Computed minimum direct gap and effective electron mass of selected crystals that contain oxygen

We report calculated minimum direct gap and effective electron mass for 10 crystals that contain oxygen. Calculations used SCAN in VASP. Geometries were taken from a preceding PBEsol relaxation.

```json
[
  {"crystal": "ScAlGa2O6 (Cm)", "minimum direct gap (eV)": 4.21, "electron mass (mₑ)": 0.36},
  {"crystal": "LuAlGa2O6 (Cm)", "minimum direct gap (eV)": 3.77, "electron mass (mₑ)": 0.35},
  {"crystal": "AlInO3 (R3c)", "minimum direct gap (eV)": 3.07, "electron mass (mₑ)": 0.31},
  {"crystal": "BaCa2Sn3O9 (P4/mmm)", "minimum direct gap (eV)": 2.98, "electron mass (mₑ)": 0.23},
  {"crystal": "Na2MoSnO6 (R-3)", "minimum direct gap (eV)": 2.81, "electron mass (mₑ)": 0.96},
  {"crystal": "NaTiSnBiO6 (R3)", "minimum direct gap (eV)": 2.80, "electron mass (mₑ)": 0.74},
  {"crystal": "Mg2SnO4 (P-3m1)", "minimum direct gap (eV)": 2.55, "electron mass (mₑ)": 0.35},
  {"crystal": "Hf2TiO6 (P-3m1)", "minimum direct gap (eV)": 2.36, "electron mass (mₑ)": 2.15},
  {"crystal": "Na2NbSbO6 (P4/mmm)", "minimum direct gap (eV)": 2.34, "electron mass (mₑ)": 0.26},
  {"crystal": "SiGePb2O8 (Pm)", "minimum direct gap (eV)": 0.41, "electron mass (mₑ)": 0.28}
]
```

The effective electron mass of Hf2TiO6, 2.15 mₑ, is the maximum of the set. The minimum, 0.23 mₑ, belongs to BaCa2Sn3O9. No clear relation between minimum direct gap and effective electron mass is apparent in this set. Minimum direct gap is almost the same for Hf2TiO6 and Na2NbSbO6 (2.36 eV, 2.34 eV), whereas their effective electron mass values are 2.15 mₑ and 0.26 mₑ.

Such calculations give no indication of whether every crystal here can be made. Some are hypothetical.